The table lists the density and transverse speed of sound of 7 crystals of space group I4/mmm, as calculated with SevenNet-0 in SevenNet.

```
crystal	density (g/cm³)	transverse speed of sound (km/s)
Mg6ZnO7	3.9	4.65
Mg6CdO7	4.2	4.24
Mg6HgO7	5.1	3.53
Ba3Sn2O7	6.5	2.94
Co2Au	12.9	1.88
Mg2Ag	4.4	1.88
Ta3Cu2	13.9	1.32
```

Where the density is higher, the transverse speed of sound is mostly lower. This tendency is not followed by Ba3Sn2O7 and Mg2Ag. Although Ba3Sn2O7 has the higher density (6.5 g/cm³, compared with 4.4 g/cm³ for Mg2Ag), its transverse speed of sound of 2.94 km/s is higher than the 1.88 km/s of Mg2Ag.